We calculate the volume per atom and formation energy of 8 crystals that contain lead. We use SevenNet-l3i5 and run the calculations in SevenNet. The table below shows the results.

| crystal | volume per atom (Å³) | formation energy (eV/atom) |
|---|---|---|
| SnPbTe2 (P4/mmm) | 34.2 | −0.35 |
| BaAl4PbTe8 (P422) | 34.8 | −0.68 |
| HgSnPb4Se6 (P-3m1) | 28.7 | −0.46 |
| Si2Ge2PbC (Imm2) | 20.5 | 0.30 |
| TaTlPb2O6 (Fm-3m) | 15.0 | −1.54 |
| BaZrSnPbO6 (F-43m) | 14.8 | −2.31 |
| Zr2Pb2N3F3 (Pmmm) | 15.3 | −1.47 |
| NbInPb2O6 (P4/mmm) | 14.4 | −1.67 |

Crystals with a larger volume per atom mostly have a higher formation energy as well. An exception is BaAl4PbTe8 against Si2Ge2PbC: BaAl4PbTe8 has the larger volume per atom of the two (34.8 Å³ against 20.5 Å³), yet its formation energy of −0.68 eV/atom is lower than that of Si2Ge2PbC (0.30 eV/atom). The volume per atom ranges from 14.4 Å³ for NbInPb2O6 to 34.8 Å³ for BaAl4PbTe8. Group the crystals. Those that contain oxygen (3 of them) average 14.7 Å³ in volume per atom. The remaining ones average 26.7 Å³. Not every crystal here is known to be makeable. These calculations do not settle that, and some crystals exist only on paper.